### Mean nearest-neighbour distance and density of crystals of four elements

In the following table, 8 crystals of four elements are compared by their mean nearest-neighbour distance and density. These values come from calculations with MACE-MPA-0 in MACE 0.3.16. Unlike the other columns, the mean atomic mass was not calculated in the runs but simply worked out from the formula.

| crystal | mean nearest-neighbour distance (Å) | mean atomic mass (u) | density (g/cm³) |
|---|---|---|---|
| CdCu2GeTe4 (I-42m) | 2.6473 | 102.8 | 5.717 |
| SrY2TiO6 (R32) | 2.0457 | 40.9 | 4.415 |
| Pb4TeSeS2 (Fmm2) | 2.9642 | 137.4 | 7.393 |
| BaCaAl4Ga4 (Cmmm) | 2.7767 | 56.4 | 4.340 |
| TaNbH2O6 (R-3) | 1.5906 | 37.2 | 6.647 |
| InCu2Au2Sb (I4mm) | 2.7308 | 126.3 | 11.121 |
| VTl3SeS3 (R3m) | 2.5240 | 104.9 | 6.239 |
| VWMoSi6 (Fmm2) | 2.5777 | 55.5 | 6.920 |

On the whole, the mean atomic mass tends to be higher where the mean nearest-neighbour distance is larger. An exception is BaCaAl4Ga4: its mean nearest-neighbour distance is larger than that of VTl3SeS3 (2.7767 Å against 2.5240 Å), yet its mean atomic mass is lower (56.4 u against 104.9 u). The largest mean nearest-neighbour distance is found for Pb4TeSeS2 and the smallest for TaNbH2O6, with values of 2.9642 Å and 1.5906 Å.